## Minimum direct gaps across a set of crystals with the cubic perovskite structure

For this report, 7 crystals with the cubic perovskite structure were studied. Their minimum direct gaps, as calculated with r2SCAN in Quantum ESPRESSO, are shown in the table. Before these calculations, the crystal structures were relaxed with PBEsol, which is another method. The column with the mean atomic mass follows from the formula alone and is not a calculated result.

```
crystal	mean atomic mass (u)	minimum direct gap (eV)
BaTiO3	46.6	2.4
KNbO3	36.0	2.7
SrTiO3	36.7	2.8
NaNbO3	32.8	2.9
BaZrO3	55.3	4.0
YAlO3	32.8	4.1
CsCaF3	46.0	8.1
```

The minimum direct gap and the mean atomic mass do not seem to be related in any clear way for these crystals. Among these crystals, the minimum direct gap is largest for CsCaF3 (8.1 eV) and smallest for BaTiO3 (2.4 eV).